The following 9 crystals that contain yttrium are shown with formation energy, mean nearest-neighbour distance and band gap. The calculations used PW91 and were run in VASP.

| crystal | formation energy (eV/atom) | mean nearest-neighbour distance (Å) | band gap (eV) |
|---|---|---|---|
| Y2Re4SiGeC2 (Amm2) | -0.3991 | 2.2200 | 0.000 |
| YZnAu (I4mm) | -0.5694 | 2.9628 | 0.000 |
| Y2Zn2AuPt (P4mm) | -0.6845 | 2.8993 | 0.000 |
| YAg2AuCl6 (Fm-3m) | -0.7931 | 2.8335 | 0.000 |
| YAlGa2N4 (Pm) | -0.8858 | 1.9597 | 1.658 |
| YHSe (P-6m2) | -1.4818 | 2.4653 | 1.568 |
| LaYV2O8 (I-4m2) | -3.1210 | 1.8424 | 2.852 |
| LaLu2YO6 (P4/mmm) | -3.1594 | 2.2674 | 2.070 |
| LaYO3 (P3m1) | -3.5615 | 2.3324 | 4.021 |

Crystals with a higher formation energy mostly have a smaller band gap. YAlGa2N4 and YHSe go against this. The formation energy of YAlGa2N4 is higher, -0.8858 eV/atom against -1.4818 eV/atom. Yet its band gap is larger, 1.658 eV against 1.568 eV. Averaged over the 3 crystals that contain lanthanum, the band gap is 2.981 eV. For the others it is 0.538 eV.

These calculations do not tell whether each crystal can be made. Some of them exist only on paper.